## Calculated Poisson's ratio and density of crystals that contain hafnium

Using MACE with MACE-MPA-0+D3(BJ), the Poisson's ratio and density were computed for 14 crystals that contain hafnium. The table below summarises the results. The mean atomic mass did not come from the calculations. It was obtained directly from the formula of each crystal.

| crystal | structure | Poisson's ratio | mean atomic mass (u) | density (g/cm³) |
|---|---|---|---|---|
| Zr3Hf3Si2O16 | C2 | 0.417 | 47 | 7.2 |
| Zr3Hf3Si2O16 | F222 | 0.336 | 47 | 7.3 |
| ZrHfN2O | Cm | 0.328 | 63 | 8.7 |
| HfIn4Si2GeO14 | Cm | 0.321 | 45 | 5.7 |
| ZrHfSiGeO8 | I-4m2 | 0.316 | 42 | 6.0 |
| CsScHf2O6 | Amm2 | 0.303 | 63 | 7.3 |
| HfGeO4 | P2_1/m | 0.299 | 53 | 7.8 |
| HfSnO4 | Pmn2_1 | 0.297 | 60 | 8.0 |
| HfGeO4 | P2_1/c | 0.278 | 53 | 8.0 |
| Hf2SiGeO8 | P-1 | 0.273 | 49 | 7.8 |
| Ba3Hf2TiO9 | P-3m1 | 0.247 | 64 | 7.6 |
| Hf2Sn2Se7S | Cm | 0.222 | 98 | 6.5 |
| HfSeS | P3m1 | 0.217 | 97 | 7.0 |
| Hf3Se5S | P31m | 0.193 | 107 | 7.6 |

The mean atomic mass and the Poisson's ratio generally moved in opposite directions: a higher mean atomic mass mostly went with a lower Poisson's ratio. Compared with Hf2SiGeO8, ZrHfN2O had a higher mean atomic mass, 63 u against 49 u, and yet a higher Poisson's ratio, 0.328 against 0.273, contrary to the tendency. A mean Poisson's ratio of 0.211 was found for the 3 crystals that contain sulfur, against 0.310 for the rest.